**Films with (11-20) faces: calculated surface energy and density of states near the Fermi level**

We used CP2K with PBE to calculate the surface energy and density of states near the Fermi level of 17 films with (11-20) faces, and the table summarizes what came out.

| crystal | crystal structure | film | surface energy (J/m²) | DOS within 0.2 eV of the Fermi level (states/eV per atom) |
|---|---|---|---|---|
| Ti2BrN(11-20) | P-6m2 | 9.3 Å | 0.3 | 0.80 |
| Al3CoNiAg(11-20) | P3m1 | 4.2 Å | 1.3 | 0.84 |
| Nb2WCN2(11-20) | P3m1 | 5.9 Å | 3.1 | 0.62 |
| VNiF(11-20) | R3m | 5.2 Å | 1.2 | 0.74 |
| SiGeC(11-20) | P3m1 | 5.0 Å | 0.8 | 0.24 |
| TaSiC2(11-20) | P3m1 | 4.8 Å | 1.9 | 0.31 |
| HfTiC2(11-20) | R-3m | 8.0 Å | 3.6 | 0.40 |
| Si2Ge3C3(11-20) | P3m1 | 4.9 Å | 0.9 | 0.26 |
| Al5Ni2(11-20) | R-3m | 7.1 Å | 1.3 | 0.54 |
| Nb3VN4(11-20) | P-6m2 | 5.8 Å | 2.7 | 0.70 |
| Ti2C(11-20) | R-3m | 6.2 Å | 2.9 | 1.23 |
| WC(11-20) | WC type | 10.2 Å | 3.8 | 0.36 |
| YTe(11-20) | NiAs type | 10.6 Å | 0.7 | 0.78 |
| LiAuSn(11-20) | P6_3/mmc | 4.7 Å | 0.6 | 0.59 |
| CaZrCu2Sn2(11-20) | R3m | 9.0 Å | 1.2 | 0.55 |
| GePb3C2(11-20) | P3m1 | 6.0 Å | -0.2 | 0.25 |
| TaWMo(11-20) | P3m1 | 6.8 Å | 3.0 | 0.98 |

Within this table, the surface energy and the density of states near the Fermi level show no clear relation to each other. Of all the crystals listed, Ti2C(11-20) has the highest density of states near the Fermi level (1.23 states/eV per atom) and SiGeC(11-20) the lowest (0.24 states/eV per atom).